**How antimony-doped crystals that contain selenium compare in substitution energy and distance to the site's neighbours**

Using Quantum ESPRESSO and PBEsol, we calculated the substitution energy and distance to the site's neighbours for 15 antimony-doped crystals that contain selenium, and the table shows the results.

```
crystal      crystal structure                                                                defect  substitution energy (eV)  mean distance to neighbours (Å)
Be3CdSe3S                  R3m                                            Sb-doped, cell of 32 atoms                     3.128                           2.4089
FeSe2                     Pnnm                                            Sb-doped, cell of 24 atoms                     0.971                           2.5008
RbKSe3                      P1                                            Sb-doped, cell of 30 atoms                     1.299                           2.5638
Al3CuAs2Se2              P-4m2                                            Sb-doped, cell of 32 atoms                     0.926                           2.5871
VSe2                         –                                     Sb-doped, sheet, cell of 36 atoms                     2.414                           2.6097
CdCu2SnSe4               I-42m                                            Sb-doped, cell of 32 atoms                     1.090                           2.6736
ZnCd3Se4                 P-43m                                            Sb-doped, cell of 32 atoms                     2.247                           2.6840
Cd3HgSe2S2                Pmm2                                            Sb-doped, cell of 32 atoms                     1.874                           2.7161
PtSe2                        –                                     Sb-doped, sheet, cell of 36 atoms                     0.939                           2.7247
Cd2SeS                    P3m1                                            Sb-doped, cell of 36 atoms                     2.215                           2.7283
CdHgSeS                   P3m1                                            Sb-doped, cell of 36 atoms                     1.958                           2.7290
Cd2TeSe                   P3m1                                            Sb-doped, cell of 36 atoms                     1.879                           2.7343
SnSe                 rock salt                                            Sb-doped, cell of 32 atoms                     0.776                           2.9392
Pb2SeS                  P4/mmm  Sb-doped, +0.75% biaxial strain in the (001) plane, cell of 32 atoms                     1.819                           3.0598
La2SeO2                  P-3m1                                            Sb-doped, cell of 30 atoms                     3.528                           3.2083
```

There is no clear trend linking distance to the site's neighbours and substitution energy among these crystals. Of all the crystals here, Sb-doped La2SeO2 has the largest distance to the site's neighbours (3.2083 Å) and Sb-doped Be3CdSe3S the smallest (2.4089 Å). Although the distance to the site's neighbours of Sb-doped CdCu2SnSe4 (2.6736 Å) is close to that of Sb-doped ZnCd3Se4 (2.6840 Å), the two differ clearly in substitution energy: 1.090 eV for Sb-doped CdCu2SnSe4, 2.247 eV for Sb-doped ZnCd3Se4. The defects here are neutral, and their energies refer to atoms exchanged with the pure elements.